Calculated elastic constant C33, elastic constant C13 and elastic constant C12 of crystals that contain oxygen

The following table holds results for 10 crystals that contain oxygen, namely their elastic constant C33, elastic constant C13 and elastic constant C12. These were computed with PET-OMat-S in UPET.

| crystal | C33 (GPa) | C13 (GPa) | C12 (GPa) |
|---|---|---|---|
| ScTaO4 (I4_1md) | 402 | 124.9 | 19.4 |
| Sr2CoIrO6 (I4/m) | 169 | 103.9 | 61.1 |
| Sr2TiMnO6 (P4/mmm) | 298 | 81.0 | 79.5 |
| Gd2O3 (P-4m2) | 184 | 54.1 | 92.0 |
| NaFeAs2O6 (R3) | 60 | 11.2 | 108.3 |
| Li2VZnO4 (P-6m2) | 184 | 61.9 | 130.5 |
| ScAl2BiO6 (R3) | 242 | 72.8 | 136.9 |
| Ru2O3 (R-3c) | 228 | 193.7 | 220.8 |
| MnGa2PbO6 (P-6m2) | 202 | 78.4 | 272.3 |
| CaPt4O8 (R-3m) | 66 | 48.9 | 287.2 |

As a general tendency, the elastic constant C33 and the elastic constant C13 rise together: crystals whose elastic constant C33 is higher usually have a higher elastic constant C13. One exception is ScAl2BiO6 compared with Sr2CoIrO6: its elastic constant C33 is higher, 242 GPa against 169 GPa, but its elastic constant C13 of 72.8 GPa is lower than the 103.9 GPa of Sr2CoIrO6. At 402 GPa, the elastic constant C33 of ScTaO4 is the highest in this set, while NaFeAs2O6 has the lowest elastic constant C33, 60 GPa. Calculations of this kind do not show whether all of these crystals can be made, and some of them exist only on paper.